## Electron affinity, minimum direct gap, surface energy and mean nearest-neighbour distance of films that contain antimony

For 14 films that contain antimony I ran r2SCAN calculations in the unnamed code to get the electron affinity, minimum direct gap, surface energy and mean nearest-neighbour distance. The values are in the table.

```
crystal            crystal structure    film  electron affinity (eV)  minimum direct gap (eV)  surface energy (J/m²)  mean nearest-neighbour distance (Å)
Mg2SbN3(100)                  Cmc2_1  15.4 Å                    3.07                      2.0                    1.4                               1.9969
Ga5Sb3As2(100)                  Imm2   6.3 Å                    4.60                      0.6                    0.6                               2.5267
Ga3In3Sb2As4(010)                 Cm   6.4 Å                    4.47                      0.7                    0.6                               2.5358
GaSb(11-20)                 wurtzite  10.7 Å                    3.80                      1.3                    0.5                               2.6340
GaInSb2(100)                  Pmn2_1   8.9 Å                    3.89                      1.1                    0.5                               2.6926
In3SbAsP(100)                   Imm2   4.4 Å                    3.69                      1.3                    0.4                               2.5780
GaBSb2(11-20)                    R3m   4.0 Å                    4.10                      1.3                    0.4                               2.3052
InBSbN(11-20)                    R3m   3.6 Å                    3.25                      1.7                    0.4                               1.7826
AlGaIn3Sb5(11-20)                R3m   4.5 Å                    3.71                      1.6                    0.4                               2.7023
GaIn4Sb3As2(010)                  Cm   4.4 Å                    3.65                      1.7                    0.4                               2.6103
GaHgSbTe(11-20)                  R3m   8.9 Å                    4.06                      1.2                    0.3                               2.6638
AgSbS(100)                      Pnma  12.3 Å                    4.34                      0.9                    0.3                               2.4551
KNa2SbS4(001)                  I-42m   7.8 Å                    3.64                      2.9                    0.2                               2.5845
AuSbTe(110)                     C2/c   4.2 Å                    3.88                      0.9                    0.1                               2.6955
```

I see a tendency for the electron affinity to be smaller where the minimum direct gap is larger. Compare GaBSb2(11-20) and AuSbTe(110). The minimum direct gap of GaBSb2(11-20) is larger (1.3 eV against 0.9 eV), and still its electron affinity is larger (4.10 eV against 3.88 eV). Ga5Sb3As2(100) has the largest electron affinity in the table (4.60 eV), and Mg2SbN3(100) has the smallest electron affinity (3.07 eV).